The table lists the elastic constant C12 and lattice thermal conductivity at 300 K of 7 crystals of three elements, calculated with PBEsol in VASP. The mean atomic mass column derives from the formula of each crystal, not from the calculations.

```json
[
  {"crystal": "BNO4", "structure": "I-4", "C12 (GPa)": -8, "mean atomic mass (u)": 14.80, "lattice thermal conductivity at 300 K (W/(m K))": 71},
  {"crystal": "VRuSb", "structure": "half-Heusler", "C12 (GPa)": 142, "mean atomic mass (u)": 91.26, "lattice thermal conductivity at 300 K (W/(m K))": 15},
  {"crystal": "Ga5Sb3P2", "structure": "R3m", "C12 (GPa)": 35, "mean atomic mass (u)": 77.58, "lattice thermal conductivity at 300 K (W/(m K))": 15},
  {"crystal": "ZnAl2S4", "structure": "spinel", "C12 (GPa)": 74, "mean atomic mass (u)": 35.37, "lattice thermal conductivity at 300 K (W/(m K))": 12},
  {"crystal": "MgCdSe2", "structure": "I-42d", "C12 (GPa)": 44, "mean atomic mass (u)": 73.66, "lattice thermal conductivity at 300 K (W/(m K))": 5},
  {"crystal": "Li4BrN", "structure": "R-3m", "C12 (GPa)": 28, "mean atomic mass (u)": 20.28, "lattice thermal conductivity at 300 K (W/(m K))": 3},
  {"crystal": "KNaTe", "structure": "P4/nmm", "C12 (GPa)": 6, "mean atomic mass (u)": 63.23, "lattice thermal conductivity at 300 K (W/(m K))": 1}
]
```

The highest elastic constant C12 belongs to VRuSb (142 GPa), the lowest to BNO4 (-8 GPa). The table shows a tendency for the mean atomic mass to increase along with the elastic constant C12. The tendency does not hold between ZnAl2S4 and Ga5Sb3P2: the elastic constant C12 is 74 GPa for ZnAl2S4 and 35 GPa for Ga5Sb3P2, but the mean atomic mass is 35.37 u for ZnAl2S4 and 77.58 u for Ga5Sb3P2, so ZnAl2S4 has the lower mean atomic mass.